**Mean nearest-neighbour distance, formation energy and density for a set of crystals that contain arsenic**

For 15 crystals that contain arsenic, we calculated mean nearest-neighbour distance, formation energy and density with PET-OMat-S, using UPET. The results are given in the following table. The mean atomic mass listed in the table is not a calculated result. It follows directly from the chemical formula.

```
crystal,structure,mean nearest-neighbour distance (Å),formation energy (eV/atom),density (g/cm³),mean atomic mass (u)
Ce2GaSb4As,I4mm,3.16,-0.567,7.57,114
Cd2AsI,P-6m2,2.95,-0.167,6.26,107
GaInSbAs,C2/m,2.89,0.049,6.66,95
Sn4As3,R-3m,2.83,-0.082,6.32,100
NdPd2As2,I4/mmm,2.69,-0.842,8.64,101
AlIn4Sb2As3,Cm,2.65,-0.197,5.14,95
BaCoNiAs2,I-4m2,2.57,-0.618,6.65,81
CrFeOs2Sb6As2,Cm,2.54,-0.001,9.29,114
Al3In3As5P,P3m1,2.51,-0.339,4.44,69
VMnAs2,P-3m1,2.50,-0.328,6.70,64
MgRhAs2,R3m,2.42,-0.084,4.86,69
Al3Ga2AsP4,R3m,2.39,-0.519,3.25,42
Al3BAs4,Amm2,2.30,-0.216,3.85,49
Mg3AsN,Pnma,2.26,-0.750,3.51,32
B2SbAs,R3m,2.13,0.256,5.59,55
```

At the upper end of the mean nearest-neighbour distance column stands Ce2GaSb4As with 3.16 Å. At the lower end stands B2SbAs with 2.13 Å. There is a general tendency for the mean nearest-neighbour distance to be larger in crystals whose mean atomic mass is higher. An exception is found in CrFeOs2Sb6As2 and GaInSbAs. The mean atomic mass is 114 u for CrFeOs2Sb6As2 and 95 u for GaInSbAs, so CrFeOs2Sb6As2 has the higher mean atomic mass, while its mean nearest-neighbour distance, 2.54 Å, is smaller than that of GaInSbAs, 2.89 Å. Calculations of this kind do not show whether all of these crystals can be made, and some of them exist only on paper.